**Computed work function, maximum atomic spin moment, density of states near the Fermi level and mean nearest-neighbour distance for films with (0001) faces that contain tin**

For 8 films with (0001) faces that contain tin, we calculate the work function, maximum atomic spin moment, density of states near the Fermi level and mean nearest-neighbour distance with PBEsol, running the calculations in the unnamed plane-wave code, and collect the results in the table below.

| crystal | crystal structure | film | work function (eV) | max. spin moment of an atom (μB) | DOS within 0.2 eV of the Fermi level (states/eV per atom) | mean nearest-neighbour distance (Å) |
|---|---|---|---|---|---|---|
| GaFe6Sn(0001) | – | 8 Å, Ga at the surface | 4.782 | 2.5 | 0.829 | 2.478 |
| Mn3Fe3Sn2(0001) | – | 8 Å, Fe at the surface | 4.727 | 2.1 | 0.947 | 2.488 |
| Fe6SiSn(0001) | – | 8 Å, Si at the surface | 4.685 | 2.5 | 0.762 | 2.462 |
| Mn3Ni3Sn2(0001) | – | 8 Å, Ni at the surface | 4.676 | 2.5 | 0.809 | 2.517 |
| Fe6GeSn(0001) | – | 8 Å, Ge at the surface | 4.659 | 2.4 | 0.766 | 2.482 |
| Fe3Sn(0001) | – | 8 Å, Sn at the surface | 4.638 | 2.4 | 0.747 | 2.498 |
| Mn3Sn(0001) | P6_3/mmc | 8.5 Å | 4.517 | 2.6 | 1.130 | 2.515 |
| Ti3Mn3Sn2(0001) | – | 8 Å, Ti at the surface | 4.365 | 1.8 | 0.944 | 2.527 |

Mn3Sn(0001) has the largest maximum atomic spin moment in the table, 2.6 μB, while Ti3Mn3Sn2(0001) has the smallest, 1.8 μB. Knowing the mean nearest-neighbour distance of a crystal here tells us little about its maximum atomic spin moment.